# Calculated Debye temperature, Young's modulus and elastic constant C11 of crystals that contain tellurium

The Debye temperature, Young's modulus and elastic constant C11 given below for 10 crystals that contain tellurium were obtained from MACE-MPA-0 calculations performed with MACE. The calculations say nothing about whether all of these crystals can be made. Some of them have so far been described only on paper.

```
crystal                elastic Debye temperature (K)  Young's modulus (GPa)  C11 (GPa)
GaTe (rock salt)                                 214                     60       89.1
CdTe (wurtzite)                                  148                     31       49.8
Hg3TeSeS (P3m1)                                  144                     37       61.2
CoNi2TeO6 (R3)                                   503                    180      281.5
Mg2ZnCdTe4 (R3m)                                 178                     36       57.9
AgInTe2 (P-4m2)                                  139                     28       52.9
LaYCu2Te2O2 (P4mm)                               245                     71      139.3
YBiTeO2 (I4mm)                                   248                     82      146.5
MgZn2CdTe4 (P3m1)                                187                     42       61.6
TiOsTe (half-Heusler)                            278                    142      248.5
```

CoNi2TeO6 shows the highest Young's modulus of all entries, 180 GPa. At the other end of the range lies AgInTe2, with 28 GPa. Crystals with a higher Young's modulus generally also have a higher elastic constant C11, although the trend is not without exceptions.

A comparison of CdTe and AgInTe2 runs against this tendency. CdTe has the higher Young's modulus of the two (31 GPa against 28 GPa), while its elastic constant C11 (49.8 GPa) is lower than that of AgInTe2 (52.9 GPa). The 3 crystals that contain oxygen have a mean Young's modulus of 111 GPa, compared with 54 GPa for the remainder.